### Crystals that contain hafnium: density, volume per atom and minimum direct gap

I ran AM05 calculations in VASP for 9 crystals that contain hafnium, and the table collects the resulting density, volume per atom and minimum direct gap. Keep in mind that the average atomic mass is simply worked out from the formula and involves no calculation of the crystal.

| crystal | structure | mean atomic mass (u) | density (g/cm³) | volume per atom (Å³) | minimum direct gap (eV) |
|---|---|---|---|---|---|
| HfSiGe2O8 | Cmmm | 40 | 6.7 | 9.84 | 2.203 |
| ZrHf2GeO8 | Pmm2 | 54 | 8.4 | 10.75 | 1.151 |
| ZrHfO4 | Pc | 56 | 8.3 | 11.07 | 4.160 |
| HfO2 | P2_1/c | 70 | 10.3 | 11.30 | 4.072 |
| Sr2HfSnO6 | I4/m | 57 | 7.0 | 13.41 | 4.169 |
| HfPbO3 | cubic perovskite | 87 | 10.4 | 13.82 | 2.448 |
| BaNaHfBiO6 | F-43m | 64 | 7.5 | 14.20 | 1.467 |
| HfC | zinc blende | 95 | 10.2 | 15.54 | 0.197 |
| HfSn3Se2S6 | Cm | 74 | 5.1 | 24.19 | 0.463 |

The volume per atom is largest for HfSn3Se2S6, with 24.19 Å³, and smallest for HfSiGe2O8, with 9.84 Å³. If you compare volumes per atom and mean atomic masses, the crystals with the larger volumes per atom mostly also have the higher mean atomic masses. The trend does not hold everywhere. Sr2HfSnO6 has a larger volume per atom than HfO2 (13.41 Å³ vs. 11.30 Å³), and still its mean atomic mass (57 u) is lower than that of HfO2 (70 u).